Summary of formation energy, volume per atom and net spin moment per atom across crystals of three elements

Calculated formation energy, volume per atom and net spin moment per atom for 13 crystals of three elements are tabulated here. Method: PBE+U, program: VASP. The mean atomic mass is not a calculated result. It follows from the formula.

| crystal | structure | mean atomic mass (u) | formation energy (eV/atom) | volume per atom (Å³) | net moment per atom (μB) |
|---|---|---|---|---|---|
| GdTlPt | Pnma | 186 | -0.714 | 23.47 | 2.42 |
| Eu5Au2Bi | I4/mcm | 170 | -0.716 | 33.64 | 4.61 |
| Gd2Pd3Ge2 | Pmma | 111 | -0.772 | 20.43 | 2.10 |
| Eu2AlPd2 | Fdd2 | 109 | -0.692 | 24.22 | 2.87 |
| Sr2GdAs6 | P2_1/c | 87 | -0.702 | 27.22 | 0.85 |
| EuSb2S4 | Pnma | 75 | -1.050 | 24.66 | 1.00 |
| Lu2Mn2O5 | Pbam | 60 | -2.970 | 13.31 | 0.00 |
| Ni3WO6 | R3 | 46 | -1.626 | 10.70 | 0.20 |
| GdZr2F11 | Ibam | 39 | -4.207 | 15.28 | 0.50 |
| Rb2V3O8 | P4bm | 35 | -2.456 | 18.30 | 0.08 |
| MnZnO3 | R-3 | 34 | -1.813 | 10.27 | 0.60 |
| VMn4O8 | C2/m | 31 | -2.078 | 11.18 | 1.31 |
| K2VO3 | Cmcm | 30 | -2.282 | 16.28 | 0.17 |

The formation energy spans -4.207 eV/atom (GdZr2F11) to -0.692 eV/atom (Eu2AlPd2). In most cases a larger net spin moment per atom comes with a higher formation energy. Gd2Pd3Ge2 and Sr2GdAs6 run against this: Gd2Pd3Ge2 has the larger net spin moment per atom (2.10 μB against 0.85 μB), yet its formation energy is lower, -0.772 eV/atom against -0.702 eV/atom. Likewise, GdZr2F11 has a larger net spin moment per atom than Rb2V3O8 (0.50 μB against 0.08 μB) while its formation energy (-4.207 eV/atom) is lower than that of Rb2V3O8 (-2.456 eV/atom).